The gap between filled and empty levels, change in volume per atom and distance to the site's neighbours of carbon-doped crystals that contain silicon

For 13 carbon-doped crystals that contain silicon I calculated the gap between filled and empty levels, change in volume per atom and distance to the site's neighbours with PBEsol, running the calculations in the unnamed plane-wave code. The results are in the table that follows.

\begin{tabular}{lrrrrr}
\hline
crystal & crystal structure & defect & gap between filled and empty levels (eV) & change in volume (\%) & mean distance to neighbours (Å) \\
\hline
SiO2 & P4\_12\_12 & C-doped, cell of 48 atoms & 5.518 & -6.680 & 1.392 \\
ZrSiO4 & I4\_1/amd & C-doped, cell of 36 atoms & 0.954 & 1.245 & 1.782 \\
TiSi2Ge3N8 & Pm & C-doped, cell of 42 atoms & 0.486 & 0.862 & 1.902 \\
Si3N4 & P6\_3/m & C-doped, cell of 28 atoms & 0.380 & 1.310 & 1.803 \\
SiGe5N8 & Pm & C-doped, cell of 28 atoms & 0.284 & 1.199 & 1.891 \\
Si & Cmcm & C-doped, cell of 36 atoms & 0.112 & -3.358 & 1.974 \\
Si2Ge3Sn & I-4m2 & C-doped, +1\% biaxial strain in the (001) plane, cell of 30 atoms & 0.102 & -2.796 & 2.126 \\
HfSiSe & P4/nmm & C-doped, −1\% biaxial strain in the (001) plane, cell of 48 atoms & 0.000 & -0.618 & 2.325 \\
Si5PbN8 & R-3m & C-doped, cell of 28 atoms & 0.000 & 0.634 & 1.940 \\
Hg2SiGeP4 & I-4 & C-doped, cell of 40 atoms & 0.000 & -2.384 & 2.074 \\
Si3Ge3N8 & Cc & C-doped, cell of 28 atoms & 0.000 & 1.081 & 1.847 \\
ZnSiN2 & R3m & C-doped, cell of 28 atoms & 0.000 & 0.061 & 1.903 \\
SiGe6Sn5 & P31m & C-doped, cell of 36 atoms & 0.000 & -3.467 & 2.215 \\
\hline
\end{tabular}

On the whole, the distance to the site's neighbours is smaller where the gap between filled and empty levels is larger, though not in every case. C-doped Si and C-doped Si3Ge3N8 go against this: with 0.112 eV against 0.000 eV, C-doped Si has the larger gap between filled and empty levels, while its distance to the site's neighbours (1.974 Å) is larger than that of C-doped Si3Ge3N8 (1.847 Å).